# Project table of crystals that contain lutetium with mean nearest-neighbour distance, density and band gap

Below are calculated mean nearest-neighbour distance, density and band gap for 7 crystals that contain lutetium. The method throughout is PBEsol, and the code is VASP. Unlike the other columns, the mean atomic mass is simply worked out from the formula. Keep in mind that PBEsol usually gives band gaps smaller than the measured values.

```
crystal     structure  mean nearest-neighbour distance (Å)  density (g/cm³)  mean atomic mass (u)  band gap (eV)
LuYPt2Sb2       P-4m2                               2.8048            10.90                 149.6           0.15
Lu2YAlN        P4/mmm                               2.4996             8.02                  96.0           0.00
Lu2In3Co     P6_3/mmc                               2.8519            10.11                 125.6           0.00
Lu3YZr4Hf8      P-6m2                               3.1259            10.84                 150.4           0.00
Lu4PdGe8         Pmm2                               2.6659             9.30                 106.7           0.00
LuYZn17           R3m                               2.5758             7.95                  72.4           0.00
LuYMg              C2                               3.3296             5.85                  96.1           0.00
```

The density and the mean atomic mass mostly rise together here, with a few crystals out of step. An exception to watch for is LuYPt2Sb2. Its density of 10.90 g/cm³ is above the 10.84 g/cm³ of Lu3YZr4Hf8, and still its mean atomic mass (149.6 u) is lower than that of Lu3YZr4Hf8 (150.4 u). Mean atomic mass divided by volume per atom gives the density. If the mass is in u and the volume in Å³, multiply by 1.6605 to convert to g/cm³. Of all the entries, LuYPt2Sb2 has the highest density, at 10.90 g/cm³, and LuYMg has the lowest, at 5.85 g/cm³.